This section reports calculated values of the formation energy and mean nearest-neighbour distance for 11 crystals of four elements. All calculations were carried out in GPAW at the PBE+D3(BJ) level.

| crystal | structure | formation energy (eV/atom) | mean nearest-neighbour distance (Å) |
|---|---|---|---|
| BeSiTeC | R3m | 0.597 | 2.020 |
| W2Mo2SeS7 | Cm | −0.945 | 2.411 |
| PtSn2Se4S2 | Cm | −0.424 | 2.550 |
| ScIn2Bi2As | P-6m2 | −0.120 | 2.739 |
| Mo2Te2SeS | P3m1 | −0.522 | 2.582 |
| AlGaBAs3 | P6_3mc | 0.166 | 2.310 |
| NbW2MoSe8 | P-6m2 | −0.658 | 2.546 |
| ReMo3Te3S5 | Cm | −0.583 | 2.471 |
| ScGaBAs3 | P6_3mc | −0.063 | 2.458 |
| ZrHfBr7Cl | P1 | −1.688 | 2.530 |
| Ga4In2Se3S3 | Cm | −0.600 | 2.432 |

No clear relation between formation energy and mean nearest-neighbour distance can be seen in this table. The formation energy ranges from −1.688 eV/atom for ZrHfBr7Cl to 0.597 eV/atom for BeSiTeC. Separating out the 3 crystals that contain arsenic gives a mean formation energy of −0.006 eV/atom for this subset and −0.603 eV/atom for the others.